The table below lists the minimum direct gaps of 13 crystals of 5 elements, calculated with HSE06 in the unnamed plane-wave code. The structures used were not relaxed with the present method but had been relaxed earlier with PBEsol. Unlike the other columns, the mean atomic mass is taken from the formula rather than from the calculations.

```json
[
  {"crystal": "Li2SeC2SN2 (Pm)", "minimum direct gap (eV)": 5.3, "mean atomic mass (u)": 22.12},
  {"crystal": "NaLi2Sc3N3Cl3 (Cm)", "minimum direct gap (eV)": 4.9, "mean atomic mass (u)": 26.68},
  {"crystal": "Ca4AlGa3Si4H4 (P3m1)", "minimum direct gap (eV)": 1.5, "mean atomic mass (u)": 32.05},
  {"crystal": "Cu2SeC2SN2 (Pm)", "minimum direct gap (eV)": 3.2, "mean atomic mass (u)": 36.27},
  {"crystal": "LaYSiGeO7 (P1)", "minimum direct gap (eV)": 6.1, "mean atomic mass (u)": 40.05},
  {"crystal": "Y3ScAl4In4N12 (P3m1)", "minimum direct gap (eV)": 2.9, "mean atomic mass (u)": 43.62},
  {"crystal": "Cd2H2BrClO2 (P3m1)", "minimum direct gap (eV)": 3.0, "mean atomic mass (u)": 46.77},
  {"crystal": "Y3ScGa4In4N12 (P3m1)", "minimum direct gap (eV)": 2.5, "mean atomic mass (u)": 50.75},
  {"crystal": "Ba3SrZr2Sn2O12 (I4mm)", "minimum direct gap (eV)": 4.1, "mean atomic mass (u)": 55.57},
  {"crystal": "BaSrZn2S2O2 (Amm2)", "minimum direct gap (eV)": 3.8, "mean atomic mass (u)": 56.48},
  {"crystal": "Cs2Ag2SiGeO6 (C2)", "minimum direct gap (eV)": 3.0, "mean atomic mass (u)": 56.52},
  {"crystal": "Ba3SrZr2Hf2O12 (I4mm)", "minimum direct gap (eV)": 4.9, "mean atomic mass (u)": 61.55},
  {"crystal": "Cs3Rb3IBr2Cl3 (Cmm2)", "minimum direct gap (eV)": 5.5, "mean atomic mass (u)": 87.35}
]
```

In this set of crystals, minimum direct gap and mean atomic mass do not appear to be related in any clear way. Of all entries, LaYSiGeO7 has the largest minimum direct gap, at 6.1 eV, while Ca4AlGa3Si4H4 has the smallest minimum direct gap, at 1.5 eV.